# Computed elastic constant C33, volume per atom and elastic constant C12 across crystals of three elements

Below are 9 crystals of three elements with their elastic constant C33, volume per atom and elastic constant C12, as calculated in MACE with MACE-MPA-0.

```
crystal          C33 (GPa)  volume per atom (Å³)  C12 (GPa)
CoPtMo2 (P3m1)         351                 14.44     238.59
VBO3 (R-3c)            255                  9.36     185.93
TiCu2Mo (P4mm)         286                 13.96     164.39
LuCo4Ni (P-6m2)        286                 13.48     134.10
CaPbP (P-6m2)           56                 27.18     102.54
HgSnSe2 (R-3m)          69                 25.90      45.01
Sr3GeSe (P3m1)          23                 36.00      28.33
LiGaTe2 (R3m)           49                 30.49      22.39
NaAgSe (I4/mmm)         46                 32.44      20.97
```

The highest elastic constant C12 in the table belongs to CoPtMo2 (238.59 GPa), the lowest elastic constant C12 to NaAgSe (20.97 GPa). On the whole, the elastic constant C12 and the elastic constant C33 go up together: a higher elastic constant C12 tends to come with a higher elastic constant C33. VBO3 and LuCo4Ni go the other way. Although the elastic constant C12 of VBO3 (185.93 GPa) is higher than that of LuCo4Ni (134.10 GPa), the elastic constant C33 of VBO3 (255 GPa) is lower than that of LuCo4Ni (286 GPa).